**Crystals that contain praseodymium: density and volume per atom**

For 6 crystals that contain praseodymium, the density and volume per atom were calculated with SevenNet-l3i5, using SevenNet. The results are given in the following table. The mean atomic mass in the table is not a result of the calculations. It follows directly from the chemical formula. These results say nothing about whether every crystal listed can be synthesised. Several exist only on paper.

```
crystal	structure	density (g/cm³)	volume per atom (Å³)	mean atomic mass (u)
BaLiPrTeO6	F-43m	6.4	13.12	51
PrGa3Pt	I-4m2	9.2	19.60	109
Sr2PrSbO6	Fm-3m	5.6	15.92	53
PrAl2Au2	P4/nmm	9.4	20.84	118
Pr2O3	P-3m1	6.8	16.16	66
Pr2TiAlO6	R-3	6.5	11.64	45
```

The largest volume per atom in the table is that of PrAl2Au2, at 20.84 Å³, and the smallest is that of Pr2TiAlO6, at 11.64 Å³. Ranking the entries by mean atomic mass and by volume per atom gives the same sequence in both cases.